# Point defects in crystals that contain silicon compared by maximum shift of a host atom and maximum gap near the Fermi level

The table collects PBEsol results from the unnamed code for the maximum shift of a host atom and maximum gap near the Fermi level of 10 point defects in crystals that contain silicon.

```
crystal    crystal structure                                                                                                defect  max. shift of a host atom (Å)  max. gap near the Fermi level (eV)
Sc2Si2O7                C2/m                                                                   Sc-on-Si antisite, cell of 33 atoms                          0.391                                4.45
SiO2                  P3_121                                                                           O vacancy, cell of 26 atoms                          0.667                                5.43
ZrSiC2                  P3m1                                                            Si vacancy (site 2 of 2), cell of 31 atoms                          0.590                                0.79
HfSiC2                P6_3mc  Si-on-C antisite (next to 1 Hf and 3 Si), +0.8% biaxial strain in the (0001) plane, cell of 32 atoms                          0.719                                0.61
SiC                 wurtzite                                                                          Si vacancy, cell of 47 atoms                          0.166                                1.41
HfSi4C5                  I-4                                                                      C interstitial, cell of 41 atoms                          0.706                                0.53
Si2Ge                     Cm                                                     Si-on-Ge antisite (site 3 of 3), cell of 36 atoms                          0.040                                0.43
TiSiN2O                   Cc                                                                   Si-on-Ti antisite, cell of 40 atoms                          0.202                                2.47
CaCdSi2O6               C2/c                                                                   Cd-on-Ca antisite, cell of 40 atoms                          0.146                                3.16
TiSiC2                   R3m                           Si-on-Ti antisite, −1% biaxial strain in the (0001) plane, cell of 64 atoms                          0.138                                1.23
```

The maximum gap near the Fermi level ranges from 0.43 eV for the Si-on-Ge antisite in Si2Ge to 5.43 eV for the O vacancy in SiO2. No consistent trend links the maximum gap near the Fermi level to the maximum shift of a host atom among the crystals listed. The mean maximum gap near the Fermi level is 3.88 eV among the 4 crystals that contain oxygen and 0.83 eV among the others.